Tabulated are calculated band gaps (r2SCAN+rVV10, VASP) for 6 crystals of space group Cmmm that contain oxygen. Structures were relaxed beforehand with PBE. The mean atomic mass requires no calculation beyond the formula.

\begin{tabular}{lrr}
\hline
crystal & band gap (eV) & mean atomic mass (u) \\
\hline
TaWO4 & 0.000 & 71.5 \\
HfW3S4O4 & 0.000 & 76.9 \\
Si3GeO8 & 4.321 & 23.7 \\
SiGeO4 & 3.590 & 27.5 \\
HfWO4 & 0.000 & 71.1 \\
TiSiO4 & 1.492 & 23.3 \\
\hline
\end{tabular}

The 3 crystals that contain silicon have a mean band gap of 3.134 eV, against 0.000 eV for the rest. A larger band gap tends to go with a lower mean atomic mass. Compared with TiSiO4, Si3GeO8 has a larger band gap, 4.321 eV against 1.492 eV, but a higher mean atomic mass, 23.7 u against 23.3 u.